Using MACE-MPA-0 in MACE, we calculated the volume per atom, shear modulus, elastic constant C44 and elastic constant C12 of 11 crystals of three elements, and the results are collected in the table below.

| crystal | structure | volume per atom (Å³) | shear modulus (GPa) | C44 (GPa) | C12 (GPa) |
|---|---|---|---|---|---|
| MgZn4O8 | F-43m | 12.276 | 9 | 15.7 | 64.5 |
| AlInBi2 | P-4m2 | 36.191 | 11 | 15.5 | 19.6 |
| Zr3Si3N8 | P-6 | 13.544 | 14 | 19.7 | 101.0 |
| NiSnSb | half-Heusler | 21.773 | 15 | 6.1 | 52.1 |
| ZnAu2O4 | I4_1/amd | 14.729 | 24 | 13.4 | 46.9 |
| LiTbPb | half-Heusler | 24.624 | 33 | 36.1 | 28.1 |
| HfGa2Co2 | I4/mmm | 14.667 | 40 | 56.8 | 137.5 |
| Cr2Fe2C | P4/mmm | 10.639 | 107 | 94.9 | 113.3 |
| VRuN2 | P-6m2 | 9.198 | 111 | 94.5 | 271.2 |
| Si3SnC4 | P-43m | 11.766 | 116 | 151.5 | 123.4 |
| AlBO3 | R-3c | 8.250 | 128 | 94.8 | 150.6 |

A higher shear modulus tends to go with a higher elastic constant C44 in this table. The trend is not without exceptions. The shear modulus of NiSnSb is higher than that of MgZn4O8, 15 GPa compared with 9 GPa, but the elastic constant C44 of NiSnSb is lower: 6.1 GPa against 15.7 GPa. For shear modulus, AlBO3 sits at the upper end of the table with 128 GPa and MgZn4O8 at the lower end with 9 GPa.